## Crystals that contain selenium: mean nearest-neighbour distance and density of states near the Fermi level

Using VASP 6.6.1, the mean nearest-neighbour distance and density of states near the Fermi level were calculated at the PBEsol level for 12 crystals that contain selenium, and the values are summarised in the following table. The mean atomic mass given in the table is derived from the composition alone and is not a result of the calculations.

| crystal | structure | mean nearest-neighbour distance (Å) | DOS within 0.2 eV of the Fermi level (states/eV per atom) | mean atomic mass (u) |
|---|---|---|---|---|
| AuBiSeS | R3m | 2.7413 | 0.21 | 129.25 |
| InAgSe2 | P4/nmm | 2.7304 | 0.29 | 95.16 |
| ZnCu2PbSe4 | I-4 | 2.4329 | 0.31 | 89.44 |
| VCdSeO2 | P4/mmm | 2.1724 | 0.37 | 54.86 |
| GaIn3Se4 | Cmmm | 2.8641 | 0.38 | 91.26 |
| Li2VSe2 | P-4m2 | 2.5248 | 0.46 | 44.55 |
| Hg3PbTe3Se | P4/mmm | 2.9706 | 0.47 | 158.84 |
| NiSbSe4 | P2/m | 2.4905 | 0.48 | 82.72 |
| ZnHg3Te3Se | P4/mmm | 2.9261 | 0.49 | 141.12 |
| TiPbSe3 | cubic perovskite | 2.6717 | 0.49 | 98.40 |
| Mo4Se3 | R-3m | 2.5103 | 0.61 | 88.67 |
| KCo2Se2 | I4/mmm | 2.5141 | 0.79 | 62.98 |

Values of the mean nearest-neighbour distance range from 2.1724 Å for VCdSeO2 to 2.9706 Å for Hg3PbTe3Se. The mean atomic mass and the mean nearest-neighbour distance broadly increase together across the table. This tendency is not without exceptions. ZnCu2PbSe4 has a higher mean atomic mass than Li2VSe2 (89.44 u against 44.55 u), yet its mean nearest-neighbour distance is smaller (2.4329 Å against 2.5248 Å). TiPbSe3 also departs from the trend when compared with GaIn3Se4, as it combines a higher mean atomic mass (98.40 u versus 91.26 u) with a smaller mean nearest-neighbour distance (2.6717 Å versus 2.8641 Å).